Calculated elastic constant C13, Debye temperature and Young's modulus of crystals that contain yttrium

Below are 7 crystals that contain yttrium. For each, elastic constant C13, Debye temperature and Young's modulus were calculated with SevenNet-0, using SevenNet.

```
crystal              C13 (GPa)  elastic Debye temperature (K)  Young's modulus (GPa)
YAlO3 (P3m1)                28                          402.6                   86.6
Y2Al8Co (P4/mmm)            59                          372.3                   85.8
Y2Si3P4O3 (P-42_1m)         60                          371.0                   75.2
YV2InO8 (I-4)              102                          397.9                  101.6
YTaSiGeO8 (I-4)            112                          454.8                  156.9
YTaSi2O8 (I-4)             121                          564.3                  217.8
LaYGa2O6 (P-3m1)           136                          420.8                  137.5
```

LaYGa2O6 has the highest elastic constant C13 in the table, 136 GPa. The lowest elastic constant C13 belongs to YAlO3, with 28 GPa. A higher Young's modulus mostly goes with a higher elastic constant C13. YAlO3 does not follow this. Its Young's modulus is higher than that of Y2Si3P4O3, 86.6 GPa against 75.2 GPa. Yet its elastic constant C13 is lower: 28 GPa against 60 GPa. The calculations say nothing about whether each crystal can be made. Some of them exist only on paper.